Calculations with RPBE in SIESTA give the density of states near the Fermi level, mean nearest-neighbour distance and Fermi velocity of 8 crystals that contain tungsten. The table collects the results. The mean atomic mass in the table was not computed. It is fixed by the chemical formula.

```
crystal,DOS within 0.2 eV of the Fermi level (states/eV per atom),mean atomic mass (u),mean nearest-neighbour distance (Å),mean Fermi velocity (×10⁵ m/s)
AlWN2 (Pmm2),0.24,59.71,2.14,5.2
VWN2 (Imm2),0.54,65.70,2.14,3.7
WP (WC type),0.41,107.41,2.48,6.5
CoW (Pmma),0.91,121.39,2.62,3.5
NbWMo (I4mm),0.43,124.23,2.78,7.7
ZrW2Mo (P2/m),0.82,138.71,2.78,4.8
RuW (P4/mmm),1.02,142.45,2.77,5.8
TaRhW2 (P4/mmm),1.03,162.88,2.71,3.9
```

The mean nearest-neighbour distance and the mean atomic mass tend to rise together. Where the mean nearest-neighbour distance is larger, the mean atomic mass is mostly higher too. Not every pair follows this. NbWMo has a mean nearest-neighbour distance of 2.78 Å, and TaRhW2 one of 2.71 Å. The mean atomic mass of NbWMo is lower, however, at 124.23 u compared with 162.88 u.